## Computed distance to the site's neighbours, change in volume per atom and substitution energy across indium-doped crystals

Calculated with PET-OMat-S+D3(BJ) in UPET, the distance to the site's neighbours, change in volume per atom and substitution energy of 13 indium-doped crystals are collected in the table below.

| crystal | crystal structure | defect | mean distance to neighbours (Å) | change in volume (%) | substitution energy (eV) |
|---|---|---|---|---|---|
| Si3Ge3N8 | R3 | In-doped, cell of 28 atoms | 2.10 | 4.7 | 3.9 |
| Ge3N4 | Fd-3m | In-doped, cell of 28 atoms | 2.07 | 3.7 | 1.8 |
| AlN | P6_3/mmc | In-doped, cell of 32 atoms | 2.13 | 3.6 | 4.4 |
| AlGa3O6 | R3 | In-doped, cell of 40 atoms | 2.14 | 3.1 | 4.3 |
| WMoS4 | Pmma | In-doped, cell of 24 atoms | 2.54 | 3.0 | 4.9 |
| ZrHf3O8 | Pmm2 | In-doped, cell of 24 atoms | 2.13 | 1.9 | 8.0 |
| BaSi2 | Pnma | In-doped, cell of 24 atoms | 2.76 | 1.8 | 0.6 |
| AlGa5As6 | P3m1 | In-doped, cell of 36 atoms | 2.60 | 1.2 | 0.4 |
| Ga6As5P | P3m1 | In-doped, cell of 36 atoms | 2.57 | 1.2 | 0.3 |
| Al5B2As5P2 | R3m | In-doped, cell of 42 atoms | 2.54 | 1.1 | 0.9 |
| Hg3TeS2 | P3m1 | In-doped, cell of 24 atoms | 2.61 | 0.5 | -0.7 |
| CdTe | wurtzite | In-doped, cell of 36 atoms | 2.83 | 0.5 | 0.4 |
| ZnSnP2 | I-42d | In-doped, cell of 32 atoms | 2.52 | 0.0 | 0.3 |

Where the change in volume per atom is larger, the substitution energy is usually higher too. In-doped Si3Ge3N8 and In-doped ZrHf3O8 run against this tendency: In-doped Si3Ge3N8 has the larger change in volume per atom (4.7 % against 1.9 %), yet its substitution energy is lower, 3.9 eV against 8.0 eV. In-doped Ge3N4 and In-doped WMoS4 form a further exception. The change in volume per atom of In-doped Ge3N4, 3.7 %, is larger than the 3.0 % of In-doped WMoS4, but its substitution energy, 1.8 eV, is lower than the 4.9 eV of In-doped WMoS4. For the rest of the table the mean substitution energy is 2.8 eV, compared with 0.5 eV for the 3 crystals that contain phosphorus. The defects are neutral. Their energies refer to atoms exchanged with the pure elements.